For 11 hydrogen interstitials, the table gives the density of states near the Fermi level, defect formation energy and maximum shift of a host atom as calculated in the unnamed plane-wave code at the r2SCAN level.

| crystal | crystal structure | defect | DOS within 0.4 eV of the Fermi level (states/eV per atom) | defect formation energy (eV) | max. shift of a host atom (Å) |
|---|---|---|---|---|---|
| Si2Ge7Sn5 | R3m | H interstitial, cell of 43 atoms | 0.127 | 1.9 | 1.820 |
| LaCu2Ge2 | I4/mmm | H interstitial, cell of 26 atoms | 0.229 | 0.5 | 0.136 |
| Cu3Sn | P6_3/mmc | H interstitial, cell of 25 atoms | 0.250 | 0.9 | 0.131 |
| GaCu6Sn | P-6m2 | H interstitial, cell of 25 atoms | 0.274 | 0.6 | 0.048 |
| ZrTa2C3 | P-3m1 | H interstitial, cell of 25 atoms | 0.281 | 1.6 | 0.083 |
| Ti2CN | Pmmn | H interstitial, cell of 33 atoms | 0.290 | 1.6 | 0.120 |
| Ti2SeS | Imm2 | H interstitial, cell of 33 atoms | 0.300 | −0.1 | 0.051 |
| Ag4SnBi | F-43m | H interstitial, cell of 25 atoms | 0.312 | 0.5 | 0.284 |
| Nb2C | CdI2 type | H interstitial, −1% biaxial strain in the (0001) plane, cell of 28 atoms | 0.356 | −0.6 | 0.026 |
| W7Mo | C2/m | H interstitial, cell of 33 atoms | 0.445 | 0.8 | 0.066 |
| La5Sn3 | P6_3/mcm | H interstitial, cell of 33 atoms | 0.838 | −1.0 | 0.015 |

Crystals with a higher density of states near the Fermi level mostly have a smaller maximum shift of a host atom. The H interstitial in Ag4SnBi and the H interstitial in GaCu6Sn go against this tendency. The H interstitial in Ag4SnBi has the higher density of states near the Fermi level (0.312 states/eV per atom against 0.274 states/eV per atom), yet its maximum shift of a host atom is larger: 0.284 Å against 0.048 Å. The density of states near the Fermi level is highest for the H interstitial in La5Sn3, at 0.838 states/eV per atom, and lowest for the H interstitial in Si2Ge7Sn5, at 0.127 states/eV per atom. Defect energies are given for neutral defects, with atoms exchanged with the pure elements.